### Density of states near the Fermi level, distance to the site's neighbours and change in volume per atom of point defects in crystals that contain oxygen

All values in the table are calculated. They cover the density of states near the Fermi level, distance to the site's neighbours and change in volume per atom of 7 point defects in crystals that contain oxygen and come from r2SCAN runs in the unnamed plane-wave code.

```
crystal	crystal structure	defect	DOS within 0.4 eV of the Fermi level (states/eV per atom)	mean distance to neighbours (Å)	change in volume (%)
CdO	rock salt	As-doped, cell of 32 atoms	0.229	2.5642	4.462
Sr2RuO4	I4/mmm	5% Cl	0.443	2.2596	4.164
Ti4O5	I4/m	6.25% Cd	0.390	2.2125	2.586
Hf6O	P-31c	12.5% C	0.517	2.2567	0.394
TiTa2O6	C2/m	4.17% N	0.324	1.9963	-0.083
IrO2	Pa-3	Ga-doped, cell of 24 atoms	0.573	1.9999	-0.669
CaRuO3	P6_322	In-doped, cell of 30 atoms	0.540	2.2378	-1.762
```

On the whole, the density of states near the Fermi level is lower where the change in volume per atom is larger. Compare Sr2RuO4 with 5% Cl and TiTa2O6 with 4.17% N: 4.164 % against -0.083 % for the change in volume per atom, but 0.443 states/eV per atom against 0.324 states/eV per atom for the density of states near the Fermi level, so the density of states near the Fermi level of Sr2RuO4 with 5% Cl is higher despite its larger change in volume per atom. The highest density of states near the Fermi level belongs to Ga-doped IrO2 (0.573 states/eV per atom), the lowest density of states near the Fermi level to As-doped CdO (0.229 states/eV per atom).